### Band gaps of selected crystals that contain gallium

For 10 crystals that contain gallium I calculated band gaps with HSE06@PBE. The runs were done in GPAW, and the results are in the table. The input structures are PBEsol-relaxed. Mean atomic mass is fixed by composition and is listed for reference, not as a result.

| crystal | mean atomic mass (u) | band gap (eV) |
|---|---|---|
| Ga3InAs4 (P-43m) | 78.0 | 0.9 |
| GaInAsP (Pmn2_1) | 72.6 | 1.3 |
| AlGaInAs3 (Cm) | 72.7 | 1.3 |
| AlGa2As3 (I-4m2) | 65.2 | 1.6 |
| GaInP2 (I-42d) | 61.6 | 2.0 |
| Ga7As3P4 (Cm) | 59.8 | 2.1 |
| Al4GaAs5 (I-4) | 55.2 | 2.1 |
| Ga2CdO4 (R3m) | 45.1 | 3.1 |
| GaAlN2 (Pmc2_1) | 31.2 | 4.4 |
| ZnAl3GaCdO8 (R3m) | 32.6 | 4.6 |

Of all entries, ZnAl3GaCdO8 has the largest band gap, at 4.6 eV. Ga3InAs4 has the smallest, at 0.9 eV. In most cases, the crystal with the higher mean atomic mass has the smaller band gap. Compare ZnAl3GaCdO8 with GaAlN2: mean atomic mass 32.6 u against 31.2 u, so ZnAl3GaCdO8 has the higher mean atomic mass. Its band gap, 4.6 eV, is still larger than the 4.4 eV of GaAlN2. Mean band gap: 1.6 eV for the 6 crystals that contain arsenic, 3.5 eV for the remaining ones. Not all of these crystals are necessarily makeable. The calculations don't address that, and some exist only on paper.